Computed minimum direct gaps for crystals of space group Cm

Using GPAW with PBE0@PBE, we computed the minimum direct gaps of 7 crystals of space group Cm, and the table reports the results. Relaxation of the crystal structures had been carried out earlier, with PBE. Only the mean atomic mass is not a computed quantity here, as it is determined by the formula.

| crystal | minimum direct gap (eV) | mean atomic mass (u) |
|---|---|---|
| Sb2Te2Se | 0.755 | 115.54 |
| Si3Pb2C5 | 2.491 | 55.87 |
| AlGa2P2N | 1.865 | 40.40 |
| Si3Sn2C5 | 3.140 | 38.17 |
| MgZn6O7 | 3.344 | 37.76 |
| Al3InN4 | 3.969 | 31.47 |
| Si3Ge2C5 | 3.676 | 28.96 |

- Among these crystals, Al3InN4 has the largest minimum direct gap, 3.969 eV, and Sb2Te2Se the smallest, 0.755 eV.
- A larger minimum direct gap is mostly accompanied by a lower mean atomic mass in this set, though not in every case.
- Compared with AlGa2P2N, Si3Pb2C5 has a larger minimum direct gap (2.491 eV versus 1.865 eV) but a mean atomic mass that is higher (55.87 u versus 40.40 u), contrary to the general tendency.
- The minimum direct gap falls steadily through the series Si3Ge2C5 3.676 eV, Si3Sn2C5 3.140 eV, Si3Pb2C5 2.491 eV, in which one element moves down its group.